**Calculated mean nearest-neighbour distance and work function for films with (10-10) faces that contain platinum**

For 15 films with (10-10) faces that contain platinum I have put together the mean nearest-neighbour distance and work function below. None of these numbers are measured. They come from PBE calculations run in VASP.

| crystal | crystal structure | film | mean nearest-neighbour distance (Å) | work function (eV) |
|---|---|---|---|---|
| PtTe2(10-10) | CdI2 type | 7.0 Å | 2.6687 | 4.927 |
| Pt(10-10) | hcp | 7.2 Å | 2.7550 | 5.686 |
| Hf4PtSi3(10-10) | – | 13 Å, Pt at the surface | 2.6825 | 4.178 |
| Pt3PbSb2(10-10) | – | 11 Å, Pb at the surface | 2.7427 | 3.854 |
| Pt2B(10-10) | P6_3/mmc | 5.1 Å | 2.0694 | 5.621 |
| CoPt(10-10) | R-3m | 4.7 Å | 2.4791 | 5.056 |
| NiPtTe2(10-10) | P-3m1 | 10.8 Å | 2.6798 | 4.661 |
| AgPt(10-10) | R-3m | 4.9 Å | 2.7050 | 5.162 |
| PtSb(10-10) | – | 11 Å, Sb at the surface | 2.7475 | 4.477 |
| NiPt(10-10) | R-3m | 3.9 Å | 2.5043 | 5.217 |
| Ni3Pt(10-10) | – | 9 Å, Pt at the surface | 2.4714 | 5.460 |
| Pt3SnSb2(10-10) | – | 11 Å, Sn at the surface | 2.7383 | 4.356 |
| AuPt(10-10) | R-3m | 6.6 Å | 2.7553 | 5.522 |
| PtSb2(10-10) | P-3m1 | 3.5 Å | 2.6212 | 4.746 |
| LiPt2Sn(10-10) | P6_3/mmc | 11.7 Å | 2.6740 | 4.568 |

There is no clear pattern linking the mean nearest-neighbour distance to the work function in these data.